### Crystals that contain bismuth: calculated elastic constant C13, volume per atom and formation energy

For this exercise we take 10 crystals that contain bismuth and tabulate their elastic constant C13, volume per atom and formation energy, values that were calculated with PBEsol using GPAW. Note that the column for the mean atomic mass comes from the formula alone and not from the calculations.

| crystal | structure | C13 (GPa) | volume per atom (Å³) | mean atomic mass (u) | formation energy (eV/atom) |
|---|---|---|---|---|---|
| PtBi | NiAs type | 89.56 | 22.579 | 202 | -0.27 |
| NiBi | NiAs type | 85.00 | 18.796 | 134 | -0.07 |
| InTlBi2 | P4/mmm | 46.77 | 29.140 | 184 | 0.01 |
| CaPbBi2 | P4/mmm | 42.85 | 29.495 | 166 | -0.42 |
| CsBiS2 | R-3m | 28.44 | 29.684 | 102 | -0.82 |
| Al2InBi3 | P3m1 | 24.59 | 33.830 | 133 | 0.09 |
| Mg3Bi2 | P-3m1 | 23.40 | 27.517 | 98 | -0.24 |
| BaLiBi | P6_3/mmc | 18.86 | 32.421 | 118 | -0.87 |
| NaLi5Bi2 | P3m1 | 5.67 | 22.410 | 59 | -0.51 |
| K4CdBi2 | R-3m | 5.56 | 45.495 | 98 | -0.35 |

There is a general tendency for the elastic constant C13 to be higher in crystals whose mean atomic mass is higher, even if not every pair follows it. InTlBi2 and NiBi go against this tendency. InTlBi2 has the higher mean atomic mass (184 u against 134 u), yet its elastic constant C13 is lower: 46.77 GPa against 85.00 GPa. A similar mean atomic mass does not guarantee a similar elastic constant C13. For NiBi and Al2InBi3 the mean atomic mass is 134 u and 133 u, but the elastic constant C13 is 85.00 GPa and 24.59 GPa. The elastic constant C13 ranges from 5.56 GPa for K4CdBi2 up to 89.56 GPa for PtBi.